### Comparing Poisson's ratio and Debye temperature across crystals that contain cobalt

We calculated the Poisson's ratio and Debye temperature of 13 crystals that contain cobalt with r2SCAN. The calculations were run in the unnamed code. The results are in the table.

```
crystal     structure  Poisson's ratio  elastic Debye temperature (K)
LiAl2Co       Heusler             0.23                         627.82
Al2CoNi       Heusler             0.23                         627.12
AlGaCo2       Heusler             0.27                         548.97
TiNbCo6         P-6m2             0.28                         548.34
Al4Co2AgRu     I4/mmm             0.26                         537.78
ZrCoP2         P4/nmm             0.27                         522.08
Al3CoAg          P3m1             0.25                         503.20
Al3CoNiPt        P4mm             0.31                         440.76
Ti3Co4Pt         R-3m             0.35                         393.75
CoSn           P6/mmm             0.26                         392.90
MnCoIrGe        F-43m             0.34                         363.99
Ti6CoNi2W3       Cmmm             0.35                         343.47
LiSc2Co       Heusler             0.36                         331.83
```

Of the crystals in the table, 6 contain aluminium. On average, their Poisson's ratio is 0.26. For the remaining ones it is 0.32. Crystals with a higher Poisson's ratio mostly have a lower Debye temperature. This is a trend, not a strict rule. AlGaCo2 and Al3CoAg go against this trend. The Poisson's ratio of AlGaCo2 is higher (0.27 against 0.25). But its Debye temperature is higher (548.97 K against 503.20 K).

These results say nothing about whether the crystals can be made. Some of them exist only on paper.